Worked example with crystals of space group I2_12_12_1 and their lattice parameter b, formation energy and mean nearest-neighbour distance

Each row of the table below is one of 9 crystals of space group I2_12_12_1. The columns give the lattice parameter b, formation energy and mean nearest-neighbour distance, which we calculated with SevenNet-l3i5 in SevenNet.

\begin{tabular}{lrrr}
\hline
crystal & b (Å) & formation energy (eV/atom) & mean nearest-neighbour distance (Å) \\
\hline
GaInSbAs & 6.1970 & -0.201 & 2.615 \\
CdSiSbAs & 6.2432 & -0.003 & 2.539 \\
ZnSnAsP & 5.8499 & -0.214 & 2.468 \\
ZnGeAsP & 5.6438 & -0.196 & 2.404 \\
LiGaSeS & 5.8264 & -0.969 & 2.384 \\
LaZrNO2 & 5.9458 & -2.741 & 2.208 \\
LaHfNO2 & 5.8918 & -2.877 & 2.185 \\
LaTiNO2 & 5.6554 & -2.728 & 2.090 \\
SiGeSnN4 & 7.1153 & -0.245 & 1.817 \\
\hline
\end{tabular}

The mean nearest-neighbour distance and the formation energy tended to move together. Crystals whose mean nearest-neighbour distance was larger mostly had a formation energy that was higher. Not all crystals followed this. Compared with SiGeSnN4, LaZrNO2 had a larger mean nearest-neighbour distance, 2.208 Å against 1.817 Å, and still a lower formation energy, −2.741 eV/atom against −0.245 eV/atom. In the series LaTiNO2 −2.728 eV/atom, LaZrNO2 −2.741 eV/atom, LaHfNO2 −2.877 eV/atom, only one element changed, each time to the next one down the same group. Each step lowered the formation energy. Of all the crystals, CdSiSbAs had the highest formation energy (−0.003 eV/atom), while LaHfNO2 had the lowest (−2.877 eV/atom). Among the crystals, 3 contain lanthanum. Their mean formation energy was −2.782 eV/atom, while the others had a mean formation energy of −0.305 eV/atom.